Crystals of space group I-42d and their elastic constant C33, Poisson's ratio and elastic constant C11

This covers 16 crystals of space group I-42d. For each one the table gives elastic constant C33, Poisson's ratio and elastic constant C11, calculated with PBEsol in Quantum ESPRESSO 7.5.

```
crystal  C33 (GPa)  Poisson's ratio  C11 (GPa)
LiGaSe2      52.69           0.3088         54
GeO2         47.91           0.2319         60
GaInAs2      90.41           0.2734         93
AlAgO2      140.55           0.4450        156
Al2CS       170.18           0.2590        174
NaBO2       187.63           0.2470        328
GaCuS2      120.64           0.3135        120
B2TeC       315.57           0.1750        342
GaCuSe2      97.77           0.3133         98
Al2TeC      123.14           0.2636        152
GaBAs2      159.72           0.2103        175
CdGeP2       99.42           0.2845        110
GaAlAs2     108.86           0.2576        109
CO2         307.08           0.1657        311
GaCuTe2      79.60           0.3006         81
MgSiAs2      68.11           0.3118         99
```

- Crystals with a higher elastic constant C33 mostly have a higher elastic constant C11 as well. It's a tendency, not a rule.
- Compare GaInAs2 with MgSiAs2. GaInAs2 has a higher elastic constant C33 (90.41 GPa against 68.11 GPa). Its elastic constant C11, though, is lower: 93 GPa against 99 GPa.
- The mean elastic constant C33 is 228.99 GPa for the 4 crystals that contain carbon. For all others it is 104.44 GPa.
- In GaCuS2 120.64 GPa, GaCuSe2 97.77 GPa, GaCuTe2 79.60 GPa, one element is replaced by the next one down its group. Each step lowers the elastic constant C33.